Results for point defects in crystals that contain indium: change in volume per atom and maximum gap near the Fermi level

For 12 point defects in crystals that contain indium, the following table gives the change in volume per atom and maximum gap near the Fermi level as calculated with PBEsol in VASP.

<table>
<tr><th>crystal</th><th>crystal structure</th><th>defect</th><th>change in volume (%)</th><th>max. gap near the Fermi level (eV)</th></tr>
<tr><td>Y2ScInO6</td><td>R3</td><td>25% Zn</td><td>-3.0</td><td>3.6</td></tr>
<tr><td>Al3InSbP3</td><td>Pmm2</td><td>Ge-doped, cell of 32 atoms</td><td>-1.3</td><td>0.4</td></tr>
<tr><td>In2HgSe4</td><td>I-4</td><td>Au-doped, cell of 35 atoms</td><td>-1.3</td><td>0.3</td></tr>
<tr><td>AlInAg2Se4</td><td>I-4</td><td>Si-doped, cell of 32 atoms</td><td>0.5</td><td>0.3</td></tr>
<tr><td>Al4GaInN6</td><td>P3m1</td><td>O-doped, cell of 36 atoms</td><td>0.5</td><td>1.0</td></tr>
<tr><td>AlGa2InP4</td><td>P-42m</td><td>Ge-doped, cell of 32 atoms</td><td>0.7</td><td>0.9</td></tr>
<tr><td>Ga5InAs3P3</td><td>Pm</td><td>S-doped, cell of 24 atoms</td><td>1.5</td><td>0.3</td></tr>
<tr><td>Ga3In4AsP6</td><td>Cm</td><td>12.5% Pb</td><td>1.7</td><td>0.2</td></tr>
<tr><td>Sc2AlInN4</td><td>P2/m</td><td>Sn-doped, cell of 32 atoms</td><td>2.0</td><td>1.5</td></tr>
<tr><td>InP</td><td>wurtzite</td><td>Te-doped, cell of 36 atoms</td><td>2.3</td><td>0.5</td></tr>
<tr><td>GaIn3P4</td><td>P-43m</td><td>6.25% Te</td><td>3.0</td><td>0.6</td></tr>
<tr><td>ScZnInO4</td><td>R3m</td><td>Cl-doped, cell of 28 atoms</td><td>4.8</td><td>1.7</td></tr>
</table>

The change in volume per atom ranges from -3.0 % for Y2ScInO6 with 25% Zn to 4.8 % for Cl-doped ScZnInO4. In this table, the maximum gap near the Fermi level does not follow the change in volume per atom in any clear way.